This table collects PBE results for the substitution energy, maximum gap near the Fermi level and change in volume per atom of 11 fluorine-doped crystals that contain oxygen. I performed the calculations with the unnamed code.

```
crystal,crystal structure,defect,substitution energy (eV),max. gap near the Fermi level (eV),change in volume (%)
SnSiO4,C222_1,"F-doped, cell of 24 atoms",-0.09,1.8,5.5
Lu2TaNbO8,P2,"F-doped, cell of 24 atoms",0.99,3.6,3.3
GaInO3,Cm,"F-doped, cell of 30 atoms",-0.29,0.9,3.3
Mg4Zn3O7,C2/m,"F-doped, cell of 42 atoms",0.79,1.8,2.3
LaYGeO5,Pc,"F-doped, cell of 32 atoms",0.50,1.7,2.2
ZrHfTi2O8,Pmm2,"F-doped, cell of 24 atoms",0.14,2.5,1.2
TiO2,C222_1,"F-doped, cell of 36 atoms",0.65,3.2,1.0
YTaO4,P2/c,"F-doped, cell of 24 atoms",1.54,3.9,0.9
Sc2O3,C2/m,"F-doped, cell of 30 atoms",0.64,3.4,0.5
La2O3,P6/mmm,"F-doped, cell of 30 atoms",-0.44,1.7,0.3
ZrTi2Pb3O9,P4mm,"F-doped, cell of 30 atoms",-0.12,2.1,-4.1
```

F-doped YTaO4 shows the largest maximum gap near the Fermi level in the table, 3.9 eV, while F-doped GaInO3 shows the smallest, 0.9 eV. I observe a tendency for the maximum gap near the Fermi level to increase along with the substitution energy, with some exceptions. An exception is found for F-doped LaYGeO5 and F-doped ZrTi2Pb3O9: the substitution energy of F-doped LaYGeO5 is higher (0.50 eV against −0.12 eV), yet its maximum gap near the Fermi level is smaller (1.7 eV against 2.1 eV). The tendency fails as well for F-doped Mg4Zn3O7 against F-doped ZrHfTi2O8: the substitution energy is higher for F-doped Mg4Zn3O7 (0.79 eV vs. 0.14 eV), but the maximum gap near the Fermi level of F-doped Mg4Zn3O7 is smaller (1.8 eV vs. 2.5 eV).